**Table of formation energy and elastic constant C33 for crystals that contain nickel**

Here we list formation energy and elastic constant C33 for 11 crystals that contain nickel. The calculations used SevenNet-0 and were run in SevenNet.

| crystal | formation energy (eV/atom) | C33 (GPa) |
|---|---|---|
| NiCu3PtIr (P3m1) | 0.0170 | 241.9 |
| CoNiPt4Ru2 (R-3m) | 0.1037 | 385.1 |
| Mn2Ni3Pt3 (P4mm) | -0.1831 | 202.5 |
| Fe2Co5Ni3 (P3m1) | 0.0609 | 414.8 |
| ZnInNiSb (P3m1) | -0.1763 | 112.7 |
| Fe4CoNi3 (I4/mmm) | -0.0530 | 182.9 |
| CoNi2Pd (P-6m2) | 0.0703 | 374.0 |
| Fe2Co3Ni3 (P4mm) | -0.0212 | 174.9 |
| NaNiCuS2 (P3m1) | -0.5345 | 55.7 |
| FeCo2Ni (P4mm) | 0.0122 | 267.6 |
| Co2NiGe6 (P-3m1) | -0.1960 | 140.2 |

In most cases, the elastic constant C33 is higher where the formation energy is higher. This is a tendency, not a rule. The trend does not hold for Fe2Co3Ni3 and Mn2Ni3Pt3. Formation energy: -0.0212 eV/atom for Fe2Co3Ni3, -0.1831 eV/atom for Mn2Ni3Pt3. Elastic constant C33: 174.9 GPa for Fe2Co3Ni3, 202.5 GPa for Mn2Ni3Pt3. So Fe2Co3Ni3 has the higher formation energy, but its elastic constant C33 is lower. The 7 crystals that contain cobalt have a mean formation energy of -0.0033 eV/atom. The others have a mean of -0.2192 eV/atom.